**Formation energy and volume per atom of crystals of three elements**

I ran PBE calculations in CP2K 2026.2 for 14 crystals of three elements. The table gives their formation energy and volume per atom. The mean atomic mass was not calculated. It is read off from the formula of each crystal.

| crystal | structure | formation energy (eV/atom) | volume per atom (Å³) | mean atomic mass (u) |
|---|---|---|---|---|
| Pd3PtGe4 | Pm | -0.435 | 16.889 | 100.61 |
| Pb4Bi2O9 | P-3m1 | -0.705 | 17.339 | 92.72 |
| In2SbN | P3m1 | 0.233 | 24.381 | 91.35 |
| TiReSi | P-62m | -0.716 | 14.444 | 87.39 |
| TiWC | P3m1 | -0.511 | 12.560 | 81.24 |
| ZnHgO2 | Cmmm | -0.771 | 16.021 | 74.49 |
| LaTaO4 | C2/c | -3.264 | 14.089 | 63.98 |
| BiVO4 | Cmmm | -1.510 | 13.325 | 53.99 |
| Ga3InN4 | Pm-3m | 0.168 | 10.889 | 47.50 |
| SrRuO3 | Cmcm | -1.738 | 12.530 | 47.34 |
| TiAlCu | P3m1 | -0.078 | 15.031 | 46.13 |
| SiSn3O8 | Cmmm | -1.636 | 11.534 | 42.68 |
| CaAl4O7 | C2/c | -3.010 | 12.800 | 21.67 |
| AlB3N4 | P-43m | -0.993 | 7.080 | 14.43 |

The largest volume per atom belongs to In2SbN, with 24.381 Å³. The smallest belongs to AlB3N4, with 7.080 Å³. Crystals with a larger volume per atom mostly have a higher mean atomic mass as well. It is a tendency, not a strict rule. TiAlCu is one case that doesn't fit. Its volume per atom of 15.031 Å³ is larger than the 12.560 Å³ of TiWC. Its mean atomic mass of 46.13 u is lower than the 81.24 u of TiWC. A further case is CaAl4O7 next to Ga3InN4. The volume per atom is 12.800 Å³ for CaAl4O7 and 10.889 Å³ for Ga3InN4, which makes it larger for CaAl4O7. The mean atomic mass of CaAl4O7, at 21.67 u, is still lower than that of Ga3InN4, at 47.50 u.